We calculated band gaps for 13 crystals that contain fluorine. The method was B3LYP, and the program was VASP 6.6.1. The crystal structures were relaxed beforehand with PBEsol. The formula of each crystal fixes its mean atomic mass. The calculations play no part in it.

| crystal | band gap (eV) | mean atomic mass (u) |
|---|---|---|
| NbO2F (P4/mmm) | 2.7 | 36.0 |
| Au4NF (P-43m) | 1.1 | 136.8 |
| CsBrF (I4/mmm) | 4.3 | 77.3 |
| CoPtF6 (R-3) | 3.2 | 46.0 |
| ZnPtF6 (R-3) | 4.5 | 46.8 |
| HfTeF2 (P4/mmm) | 0.9 | 86.0 |
| SrIF (P4/nmm) | 5.9 | 77.8 |
| KSrSiO3F (P-6m2) | 4.9 | 31.7 |
| BiF3 (Pnma) | 7.0 | 66.5 |
| PbF2 (P2_12_12_1) | 5.9 | 81.7 |
| NiF2 (rutile) | 5.6 | 32.2 |
| BiF3 (P6_3/mmc) | 7.2 | 66.5 |
| NiPtF6 (R-3) | 4.3 | 46.0 |

Between the mean atomic mass and the band gap, this table shows no clear connection. For the band gap, HfTeF2 marks the low end of the table and BiF3 (P6_3/mmc) the high end.